## Elemental crystals: Young's modulus and density of states near the Fermi level

The table below lists the Young's modulus and density of states near the Fermi level of 9 elemental crystals, all calculated with r2SCAN+D4 in VASP 6.6.1.

| crystal | structure | Young's modulus (GPa) | DOS within 0.2 eV of the Fermi level (states/eV per atom) |
|---|---|---|---|
| Al | fcc | 124.57 | 0.34 |
| As | Pm-3m | 117.53 | 0.39 |
| Si | Pm-3m | 87.30 | 0.40 |
| Mg | fcc | 42.66 | 0.44 |
| Bi | Pm-3m | 54.51 | 0.51 |
| K | bcc | 3.45 | 0.70 |
| K | fcc | 3.30 | 0.73 |
| Ca | fcc | 24.94 | 1.15 |
| Ba | bcc | 15.06 | 1.21 |

The highest Young's modulus belongs to Al (124.57 GPa), the lowest Young's modulus to K (fcc) (3.30 GPa). The Young's modulus and the density of states near the Fermi level broadly run against each other here. Where the Young's modulus is higher, the density of states near the Fermi level is mostly lower. An example that breaks the trend is Ca, which has a higher Young's modulus than K (bcc) (24.94 GPa and 3.45 GPa) but a density of states near the Fermi level that is higher (1.15 states/eV per atom and 0.70 states/eV per atom).